Calculated values of Debye temperature and bulk modulus are given below for 12 crystals of four elements. All were obtained with MACE-MPA-0 using MACE.

```
crystal	elastic Debye temperature (K)	bulk modulus (GPa)
Ta2V2CN3 (C2/m)	546	234.9
TiCrAlC (P-6m2)	673	160.9
TaNb2VO8 (P2/m)	458	154.3
Mg2Zn2CdO5 (Imm2)	395	110.4
YMn6Ge5Sn (P-6m2)	425	103.0
Al4In2As3N3 (Cm)	351	94.2
BaSrCuO3 (Pmmn)	373	88.8
Li8SiSnO8 (Amm2)	604	82.5
YPbPSe (P4/mmm)	250	63.3
Zn5HgSe3S3 (P3m1)	261	58.2
Ga2In3SbAs4 (Imm2)	225	51.3
MgGeSbAs (P1)	162	39.4
```

Crystals with a higher bulk modulus tend to have a higher Debye temperature as well. This tendency is not followed by Mg2Zn2CdO5 and Li8SiSnO8. Although Mg2Zn2CdO5 has the higher bulk modulus (110.4 GPa against 82.5 GPa), its Debye temperature is lower (395 K against 604 K).

Such calculations give no indication of whether every one of these crystals can be made, and some of them exist only on paper.